The volume per atom, formation energy, band gap and effective electron mass of 15 crystals that contain magnesium fill the table below. None of these numbers is measured. The unnamed code computes them all with PBEsol.

| crystal | volume per atom (Å³) | formation energy (eV/atom) | band gap (eV) | electron mass (mₑ) |
|---|---|---|---|---|
| Mg5ZnO6 (Cm) | 11.11 | -2.4895 | 2.62 | 0.324 |
| MgZnHgTe3 (C222_1) | 31.79 | -0.4397 | 0.83 | 0.080 |
| Li4Mg2SiGeO8 (Pm) | 10.47 | -2.4349 | 4.21 | 0.469 |
| MgMoO4 (I4_1/a) | 10.82 | -2.2778 | 2.39 | 1.462 |
| MgCd3SiSnO8 (R3m) | 12.21 | -1.7421 | 0.92 | 0.227 |
| Mg2ZnHgS4 (Cm) | 20.62 | -0.9140 | 1.21 | 0.391 |
| MgZn5Te5S (P3m1) | 27.24 | -0.4850 | 0.58 | 0.153 |
| MgSn2TeO6 (Fm-3m) | 12.44 | -1.4102 | 2.08 | 0.485 |
| Mg2Si2AsP3 (C2) | 21.31 | -0.3842 | 1.11 | 0.345 |
| MgZn4O5 (I-4m2) | 11.79 | -1.6974 | 1.01 | 0.184 |
| Mg4ZnCd3Te8 (R3m) | 32.94 | -0.5962 | 1.26 | 0.108 |
| MgZn2Hg2Te5 (I-4m2) | 31.56 | -0.3646 | 0.34 | 0.040 |
| Mg6CdO7 (R-3m) | 9.87 | -2.5011 | 2.56 | 0.530 |
| MgZnSe2 (Pmc2_1) | 24.24 | -0.9282 | 1.81 | 0.143 |
| CaMg5N4 (C2) | 12.90 | -0.7658 | 1.09 | 0.167 |

Sort the crystals by effective electron mass, and their volumes per atom mostly run the other way. Compare Mg2ZnHgS4 with MgZn4O5. The effective electron mass is larger for Mg2ZnHgS4, 0.391 mₑ against 0.184 mₑ, and still the volume per atom of Mg2ZnHgS4 is larger: 20.62 Å³ against 11.79 Å³. Compare MgSn2TeO6 with Mg5ZnO6 and the rule fails again. The effective electron mass is larger for MgSn2TeO6, 0.485 mₑ rather than 0.324 mₑ. The volume per atom, however, is larger for MgSn2TeO6: 12.44 Å³, where Mg5ZnO6 has 11.11 Å³. The 8 crystals that contain zinc have a mean effective electron mass of 0.178 mₑ, while the others average 0.526 mₑ.